Computed change in volume per atom and distance to the site's neighbours for point defects in crystals that contain germanium

We computed the change in volume per atom and distance to the site's neighbours of 15 point defects in crystals that contain germanium at the PET-OMAD-S level in UPET, and the table gathers the values.

```json
[
  {"crystal": "NaGe5", "crystal structure": "P-42_1m", "defect": "5% In", "change in volume (%)": 2.036, "mean distance to neighbours (Å)": 2.962},
  {"crystal": "Li2CdGeSe4", "crystal structure": "I-42m", "defect": "In-doped, cell of 40 atoms", "change in volume (%)": 0.272, "mean distance to neighbours (Å)": 2.628},
  {"crystal": "Si3Ge2C", "crystal structure": "P3m1", "defect": "Ga-doped, cell of 24 atoms", "change in volume (%)": 0.001, "mean distance to neighbours (Å)": 1.996},
  {"crystal": "Si5Ge4Sn", "crystal structure": "Imm2", "defect": "10% Ga", "change in volume (%)": 0.680, "mean distance to neighbours (Å)": 2.405},
  {"crystal": "Si13Ge", "crystal structure": "Cm", "defect": "In-doped, cell of 28 atoms", "change in volume (%)": 2.054, "mean distance to neighbours (Å)": 2.529},
  {"crystal": "SiGe7", "crystal structure": "R3", "defect": "7.14% Sb", "change in volume (%)": 3.485, "mean distance to neighbours (Å)": 2.677},
  {"crystal": "NiPd2IrGe2", "crystal structure": "P4/nmm", "defect": "25% In", "change in volume (%)": 3.938, "mean distance to neighbours (Å)": 2.672},
  {"crystal": "Si2Ge", "crystal structure": "P3m1", "defect": "Sb-doped, cell of 36 atoms", "change in volume (%)": 1.454, "mean distance to neighbours (Å)": 2.596},
  {"crystal": "GeSnO4", "crystal structure": "Cmmm", "defect": "Al-doped, cell of 24 atoms", "change in volume (%)": -0.082, "mean distance to neighbours (Å)": 1.937},
  {"crystal": "SiGeSnN4", "crystal structure": "Cm", "defect": "Sb-doped, cell of 28 atoms", "change in volume (%)": -0.016, "mean distance to neighbours (Å)": 2.090},
  {"crystal": "Si4Ge2SnC3", "crystal structure": "R3m", "defect": "As-doped, cell of 40 atoms", "change in volume (%)": 0.226, "mean distance to neighbours (Å)": 2.328},
  {"crystal": "Co2Ni2Si7Ge", "crystal structure": "Fmm2", "defect": "As-doped, cell of 24 atoms", "change in volume (%)": 1.558, "mean distance to neighbours (Å)": 2.358},
  {"crystal": "Si3Ge4C", "crystal structure": "R3m", "defect": "Al-doped, cell of 32 atoms", "change in volume (%)": 0.404, "mean distance to neighbours (Å)": 2.350},
  {"crystal": "SiGe", "crystal structure": "P-6m2", "defect": "6.25% P", "change in volume (%)": -0.766, "mean distance to neighbours (Å)": 2.356},
  {"crystal": "NiRuGe2", "crystal structure": "Pmn2_1", "defect": "Ir-doped, cell of 32 atoms", "change in volume (%)": 0.260, "mean distance to neighbours (Å)": 2.491}
]
```

Of all the entries, NiPd2IrGe2 with 25% In reaches the largest change in volume per atom (3.938 %), while SiGe with 6.25% P has the smallest change in volume per atom (-0.766 %). Broadly, where the change in volume per atom is larger, the distance to the site's neighbours is larger too. Compare As-doped Co2Ni2Si7Ge and In-doped Li2CdGeSe4. As-doped Co2Ni2Si7Ge has the larger change in volume per atom, 1.558 % against 0.272 %, yet the distance to the site's neighbours of As-doped Co2Ni2Si7Ge, at 2.358 Å, is smaller than the 2.628 Å of In-doped Li2CdGeSe4.